## Films that contain nickel: work function and surface energy

For 12 films that contain nickel we calculated the work function and surface energy with r2SCAN, using GPAW 26.7.0. The results are collected in the table below.

| crystal | crystal structure | film | work function (eV) | surface energy (J/m²) |
|---|---|---|---|---|
| NiRuSi2(010) | Pmn2_1 | 16.4 Å | 4.60 | 2.9 |
| CoNiGe2(010) | Pmc2_1 | 17.6 Å | 4.43 | 2.1 |
| LaNi2Ge2(100) | I4/mmm | 8.3 Å | 3.97 | 1.3 |
| NiSi(001) | Pnma | 8.3 Å | 4.54 | 2.1 |
| NiIrSi2(100) | Pmn2_1 | 5.2 Å | 4.89 | 2.1 |
| HfAlNi(10-10) | P-62m | 17.7 Å | 3.96 | 2.4 |
| YNiC2(010) | Amm2 | 9.0 Å | 4.25 | 2.3 |
| NiPdSiGe(010) | Pmc2_1 | 17.8 Å | 4.28 | 1.7 |
| HfGaNi(10-10) | P-62m | 11.8 Å | 4.06 | 2.4 |
| CoNiPdSi6(100) | Imm2 | 3.8 Å | 4.59 | 1.4 |
| CoNiSi2(010) | Pmn2_1 | 5.2 Å | 5.05 | 2.8 |
| Ni3S2(0001) | R32 | 9.3 Å | 5.36 | 1.4 |

Values of the surface energy range from 1.3 J/m² for LaNi2Ge2(100) to 2.9 J/m² for NiRuSi2(010). No clear relationship between the surface energy and the work function is apparent in this table.